Calculated density of states near the Fermi level and Poisson's ratio for crystals that contain lithium

In this example, VASP and PBEsol were used to calculate the density of states near the Fermi level and Poisson's ratio for 16 crystals that contain lithium, and the results are collected in the table below.

```
crystal,structure,DOS within 0.2 eV of the Fermi level (states/eV per atom),Poisson's ratio
LiCdAg2,Heusler,0.30,0.42
LiPd2Sn,Heusler,0.40,0.41
LiLa2Rh2,P4/mbm,0.76,0.39
LiAu3,Cu3Au type,0.31,0.38
LiCdPdSn,F-43m,0.25,0.35
Li2InRh,F-43m,0.35,0.35
LiSc2Rh,Heusler,0.62,0.34
LiGa2Ru,Heusler,0.41,0.34
LiPt7,Fm-3m,1.06,0.34
Li2Pt,P6/mmm,0.24,0.31
LiAgGeN2,P-4m2,0.15,0.28
Li3Hg,Cu3Au type,0.37,0.28
LiLaCdSb2,Pmmm,0.37,0.28
Li3In,Fm-3m,0.39,0.25
LiHf2,I4/mmm,0.55,0.24
NaLi2Pb,Heusler,0.42,0.22
```

Within this table, knowing the density of states near the Fermi level of a crystal does not help to predict its Poisson's ratio in any clear way. Among these crystals, LiCdAg2 has the highest Poisson's ratio (0.42). The lowest value, 0.22, is found for NaLi2Pb.